**Crystals of space group Pm-3m that contain oxygen: computed degree of spin polarisation near the Fermi level and lattice parameter a**

Calculations with PBEsol, carried out in VASP, give the degree of spin polarisation near the Fermi level and lattice parameter a of the 6 crystals of space group Pm-3m that contain oxygen listed below. The mean atomic mass follows from the chemical formula alone and is not a result of the calculations.

| crystal | mean atomic mass (u) | degree of spin polarisation (%) | a (Å) |
|---|---|---|---|
| Pr3InO | 110.71 | 89 | 4.83 |
| CdCo3O4 | 44.15 | 88 | 4.35 |
| GaFe3O | 50.65 | 59 | 3.77 |
| Ce3InO | 110.24 | 26 | 4.81 |
| CdNi3O4 | 44.06 | 21 | 4.33 |
| Mg3NiO4 | 24.45 | 4 | 4.17 |

Pr3InO has the highest degree of spin polarisation near the Fermi level in the table, 89 %, and Mg3NiO4 the lowest degree of spin polarisation near the Fermi level, 4 %. A tendency can be seen for the degree of spin polarisation near the Fermi level to be higher in crystals whose mean atomic mass is higher. An exception to the tendency is found in Ce3InO and CdCo3O4, where the mean atomic mass is higher for Ce3InO (110.24 u versus 44.15 u) while the degree of spin polarisation near the Fermi level of Ce3InO is lower (26 % versus 88 %). Close in mean atomic mass (44.15 u and 44.06 u), the crystals CdCo3O4 and CdNi3O4 are far apart in degree of spin polarisation near the Fermi level, at 88 % and 21 %.